Set: 15 crystals that contain sulfur. Quantities: band gaps. Source: LAK calculations in VASP. The crystal structures were relaxed beforehand with PBE+D3(BJ). The mean atomic mass was not computed in these runs. It is set by the composition. Not every crystal here is known to be makeable. Some exist only on paper. These calculations do not settle that question.

```
crystal,band gap (eV),mean atomic mass (u)
Mo2TeSeS2 (P3m1),0.32,77.1
MoS2 (R3m),0.93,53.4
Ti2Pt3Se9S (P3m1),0.00,94.9
BiSbS3 (Cm),1.18,85.4
NbTeS (P-3m1),0.00,84.2
ZrSiS (P4/nmm),0.00,50.5
WMo3S8 (Pmm2),0.94,60.7
ReW2SnS8 (P3m1),0.00,77.4
W4Se3S5 (P1),1.09,94.4
VMoTe2S2 (P3m1),0.00,77.7
Sc2Sb2Te3S3 (Cm),0.73,81.2
TaMoS4 (P-6m2),0.00,67.5
Al2S3 (P-3m1),1.59,30.0
TaReSe2S2 (P-6m2),0.00,98.2
Bi4S4Br3Cl (Pm),2.48,103.3
```

The mean atomic mass gives no useful guide to the band gap for these crystals. BiSbS3 and NbTeS have nearly the same mean atomic mass, 85.4 u and 84.2 u. Their band gap differs clearly: 1.18 eV against 0.00 eV.